We calculated the mean nearest-neighbour distance and density of 13 crystals that contain gadolinium with SevenNet-0 in SevenNet 0.13.0. The table reports the results.

```
crystal	mean nearest-neighbour distance (Å)	density (g/cm³)
NaGdTi2O6 (I-42m)	2.0582	5.4
GdRu2Ge2 (I4/mmm)	2.6132	9.1
Gd2GaAu2Bi (P-6m2)	2.9117	11.5
GdCo5 (P6/mmm)	2.5097	9.0
Gd2SeO2 (P-3m1)	2.4599	7.7
GdY5 (Amm2)	3.5814	5.1
Gd3GaO6 (Cm)	2.0884	6.7
Gd2AuSn4 (P-4m2)	3.0104	8.7
GdMg2 (cubic Laves)	3.2119	4.3
CeGd3O4 (Amm2)	2.3194	7.2
Gd2MgGe2 (P4/mbm)	2.8051	6.9
GdInO3 (C2/m)	2.1756	7.1
GdGaO3 (R3c)	2.0378	7.7
```

Sorting the crystals by density leaves their mean nearest-neighbour distances without a recognizable pattern. Of all crystals in the table, GdY5 has the largest mean nearest-neighbour distance, at 3.5814 Å. The smallest mean nearest-neighbour distance belongs to GdGaO3, at 2.0378 Å.